The values in the following table are the mean nearest-neighbour distance and density of states near the Fermi level of 7 crystals of space group I422. I obtained them from PBEsol calculations carried out in VASP 6.6.1.

```
crystal    mean nearest-neighbour distance (Å)  DOS within 0.2 eV of the Fermi level (states/eV per atom)
NaAgB2Te4                               2.4666                                                      0.092
NaAuB2Te4                               2.4587                                                      0.254
Na4MgAu                                 3.0519                                                      0.398
Pd4BC                                   2.3012                                                      0.409
Na4MgCu                                 3.0539                                                      0.422
Na4MgAg                                 3.1073                                                      0.427
Ni4BC                                   2.0872                                                      0.543
```

Sorting the crystals by mean nearest-neighbour distance brings no clear order into their density of states near the Fermi level. The mean nearest-neighbour distance changes direction along the series Na4MgCu 3.0539 Å, Na4MgAg 3.1073 Å, Na4MgAu 3.0519 Å, in which only one element moves down its group. The mean nearest-neighbour distance ranges from 2.0872 Å for Ni4BC to 3.1073 Å for Na4MgAg.